## Calculated density of states near the Fermi level and change in volume per atom for point defects in crystals that contain germanium

This table collects calculated values for 9 point defects in crystals that contain germanium. The properties shown are density of states near the Fermi level and change in volume per atom, and every value comes from GFN1-xTB calculations in tblite 0.8.0.

```
crystal     crystal structure                                             defect  DOS within 0.4 eV of the Fermi level (states/eV per atom)  change in volume (%)
Ge5C                    P-62m                                             25% As                                                        0.2                   6.0
Si3Ge7C6                   Cm                                            16.7% P                                                        0.2                   5.9
GeC                 rock salt                          B-doped, cell of 32 atoms                                                        0.4                   1.3
Si4Ge2SnC3                 Cm                                            16.7% B                                                        0.2                   1.2
SiGe4C                   P3m1                         Al-doped, cell of 24 atoms                                                        0.2                   0.5
Ge                   I4_1/amd  6.25% As, +0.5% biaxial strain in the (001) plane                                                        0.2                   0.4
Si3Ge5C4                   Pm                                             10% Ga                                                        0.1                   0.0
Ge9Sn                     R3m                         Si-doped, cell of 30 atoms                                                        0.1                  -0.3
Si2Ge7Sn                  R3m                          B-doped, cell of 30 atoms                                                        0.1                  -3.3
```

The crystal with the largest change in volume per atom is Ge5C with 25% As (6.0 %), and the one with the smallest change in volume per atom is B-doped Si2Ge7Sn (-3.3 %). In this table, a larger change in volume per atom mostly comes with a higher density of states near the Fermi level. We should read this as a tendency, since not every pair of crystals follows it. We can see an exception when we compare Ge5C with 25% As with B-doped GeC. Ge5C with 25% As has the larger change in volume per atom (6.0 % against 1.3 %), and yet its density of states near the Fermi level of 0.2 states/eV per atom is lower than the 0.4 states/eV per atom of B-doped GeC. It helps to compare groups. Among the 6 crystals that contain carbon, the change in volume per atom averages 2.5 %, whereas the remaining crystals average -1.1 %.